# Computed density of states near the Fermi level and formation energy of selected crystals that contain silicon

The density of states near the Fermi level and formation energy shown for the following 14 crystals that contain silicon were obtained by calculation, with PBEsol as the method and GPAW as the code.

| crystal | DOS within 0.2 eV of the Fermi level (states/eV per atom) | formation energy (eV/atom) |
|---|---|---|
| Si6GeC (Pm) | 0.10 | 0.2046 |
| SiGe2Sn3 (P3m1) | 0.15 | 0.1172 |
| CoPtSi4 (R-3m) | 0.18 | -0.5382 |
| Pd3PtSiGe3 (Pm) | 0.29 | -0.5466 |
| ZrSi2 (Fddd) | 0.34 | -0.6724 |
| Ni2IrRuSi4 (Pm) | 0.35 | -0.6132 |
| NiPd2PtSi2 (P3m1) | 0.35 | -0.5710 |
| NiAgSi4 (P4/mmm) | 0.36 | 0.0029 |
| TiWSi2Ge2 (C2) | 0.40 | -0.3571 |
| Ti3Co2Pt2Si (Pm) | 0.58 | -0.6523 |
| FeCoSi4 (R-3m) | 0.59 | -0.4607 |
| VNi2Pt3SiGe2 (Pm) | 0.60 | -0.3997 |
| NbWSiC (R3m) | 0.77 | -0.2309 |
| Co3Mo3Si2GeSn (Pm) | 0.87 | -0.1493 |

Among these crystals, Co3Mo3Si2GeSn has the highest density of states near the Fermi level (0.87 states/eV per atom) and Si6GeC the lowest (0.10 states/eV per atom). There is no clear connection between the density of states near the Fermi level and the formation energy of these crystals.